### Tabulated band gap and volume per atom of crystals that contain bromine

The table below lists the band gap and volume per atom of 10 crystals that contain bromine, as calculated with PBE+D3 in CP2K. Unlike the other columns, the mean atomic mass derives from the chemical formula alone.

| crystal | structure | band gap (eV) | mean atomic mass (u) | volume per atom (Å³) |
|---|---|---|---|---|
| Li2H4BrClO2 | P2_1/m | 5.01 | 16.53 | 11.7 |
| Cu2BrN | C2 | 0.00 | 55.25 | 17.6 |
| K2SnBr6 | P4/mnc | 1.14 | 75.15 | 33.8 |
| CuAsBr4 | C2/m | 0.00 | 76.35 | 26.6 |
| Cs2GeSnBr4Cl2 | Pmmm | 0.38 | 84.77 | 35.8 |
| SbSeBr | Pnma | 1.14 | 93.55 | 29.8 |
| Ag2IBr | P4/nmm | 0.69 | 105.64 | 26.5 |
| Cs2InAuBr6 | Fm-3m | 0.00 | 105.70 | 34.5 |
| CsPbIBrCl | Pmmm | 1.37 | 116.47 | 43.4 |
| CsPbIBr2 | P4/mmm | 1.36 | 125.36 | 45.2 |

Of the crystals in the table, CsPbIBr2 has the largest volume per atom, at 45.2 Å³, and Li2H4BrClO2 has the smallest, at 11.7 Å³. A tendency is apparent: where the volume per atom is larger, the mean atomic mass is usually higher as well. One exception is K2SnBr6, compared with Ag2IBr. Although the volume per atom of K2SnBr6 is larger (33.8 Å³ against 26.5 Å³), its mean atomic mass (75.15 u) is lower than that of Ag2IBr (105.64 u). For the 4 crystals in the table that contain caesium, the mean volume per atom amounts to 39.7 Å³. The remaining crystals average 24.3 Å³.